Below are calculated values of the density, formation energy and lattice parameter a for 9 crystals of space group I422 that contain boron. The method is PBEsol, and the program is VASP. The mean atomic mass follows directly from the formula. No calculation is needed for it.

| crystal | mean atomic mass (u) | density (g/cm³) | formation energy (eV/atom) | a (Å) |
|---|---|---|---|---|
| NaAgB2Se4 | 58.55 | 5.364 | −0.2176 | 7.207 |
| V10SiPbB4 | 49.25 | 7.010 | −0.4820 | 5.830 |
| NaAgB2S4 | 35.09 | 3.729 | −0.4392 | 6.873 |
| Co4BC | 43.09 | 8.682 | 0.0234 | 4.826 |
| Pd4BC | 74.75 | 10.759 | 0.3467 | 5.298 |
| NaAgB2Te4 | 82.86 | 6.146 | 0.1054 | 7.702 |
| Ni4BC | 42.93 | 8.480 | 0.0250 | 4.837 |
| Cr4BC | 38.47 | 7.197 | −0.2324 | 5.006 |
| NaCuB2Te4 | 77.32 | 6.010 | 0.2055 | 7.556 |

The lattice parameter a ranges from 4.826 Å for Co4BC to 7.702 Å for NaAgB2Te4. Most crystals with a larger lattice parameter a have a lower density. The rule is not strict. NaAgB2Te4 does not fit the pattern when set beside NaAgB2S4. Its lattice parameter a is larger (7.702 Å against 6.873 Å). Its density is higher (6.146 g/cm³ against 3.729 g/cm³). The same holds for Pd4BC and Ni4BC. The lattice parameter a of Pd4BC is 5.298 Å, and that of Ni4BC is 4.837 Å. So Pd4BC has the larger lattice parameter a. But the density of Pd4BC is higher, with 10.759 g/cm³ against 8.480 g/cm³.